Calculated band gap, lattice parameter a and density of crystals with the spinel structure

Here 11 crystals with the spinel structure are set out with their band gap, lattice parameter a and density. None of these figures is measured: each was computed with r2SCAN in VASP.

\begin{tabular}{lrrr}
\hline
crystal & band gap (eV) & a (Å) & density (g/cm³) \\
\hline
ZnIn2Se4 & 0.7 & 11.18 & 5.814 \\
GeFe2O4 & 0.0 & 8.39 & 5.592 \\
Co2PdS4 & 0.0 & 9.53 & 5.407 \\
CaCo2Se4 & 1.0 & 10.65 & 5.218 \\
LiAg2F4 & 0.0 & 9.13 & 5.215 \\
Al2CoO4 & 2.1 & 8.09 & 4.440 \\
Mg2ZrO4 & 5.3 & 8.62 & 4.222 \\
MgTi2O4 & 0.0 & 8.46 & 4.035 \\
Y2CdS4 & 1.6 & 11.25 & 3.905 \\
Mg2SiO4 & 6.0 & 8.05 & 3.580 \\
Sc2CdS4 & 1.4 & 10.79 & 3.497 \\
\hline
\end{tabular}

At one end of the range of lattice parameters a stands Y2CdS4, with 11.25 Å. At the other end is Mg2SiO4, with 8.05 Å. Setting the band gap against the lattice parameter a, we find no consistent pattern in these crystals. If we group together the 5 crystals that contain oxygen, their lattice parameters a average 8.32 Å. The other crystals average 10.42 Å.